Computed maximum gap near the Fermi level, distance to the site's neighbours and change in volume per atom across point defects in crystals that contain molybdenum

For 11 point defects in crystals that contain molybdenum, the maximum gap near the Fermi level, distance to the site's neighbours and change in volume per atom were calculated in VASP at the rev-vdW-DF2 level and are listed below.

```
crystal     crystal structure                                                             defect  max. gap near the Fermi level (eV)  mean distance to neighbours (Å)  change in volume (%)
Mo2SeS3                P2_1/m                                         Te-doped, cell of 24 atoms                                0.70                             2.71                   2.0
WMoTe2SeS                  Cm                                         Ta-doped, cell of 24 atoms                                0.55                             2.66                   0.4
WMoTe4                  P-6m2                                         Nb-doped, cell of 24 atoms                                0.51                             2.79                   0.4
Mo2TeSe3                P-6m2                                         Br-doped, cell of 36 atoms                                0.44                             2.60                  -1.0
WMoTe3S                  P3m1                                         Cl-doped, cell of 24 atoms                                0.44                             2.57                   0.6
W3MoSe6S2                P3m1                                                           16.7% Br                                0.42                             2.65                   0.8
WMoSe2S2                P-6m2                                         Cl-doped, cell of 24 atoms                                0.39                             2.54                   0.7
MoTeSe                  P-6m2                                                           12.5% As                                0.34                             2.56                  -1.3
WMoTe2Se2               P-6m2                                         Cl-doped, cell of 24 atoms                                0.33                             2.55                   0.2
WMo3Te6Se2              P-6m2                                         Br-doped, cell of 36 atoms                                0.31                             2.68                   0.2
WMoS4                   P-6m2  N-doped, −1% biaxial strain in the (0001) plane, cell of 24 atoms                                0.25                             2.00                  -0.9
```

Where distance to the site's neighbours is larger, maximum gap near the Fermi level is usually larger too. Against the tendency, Br-doped WMo3Te6Se2 shows a larger distance to the site's neighbours than Cl-doped WMoTe3S (2.68 Å vs. 2.57 Å), while its maximum gap near the Fermi level is smaller (0.31 eV vs. 0.44 eV).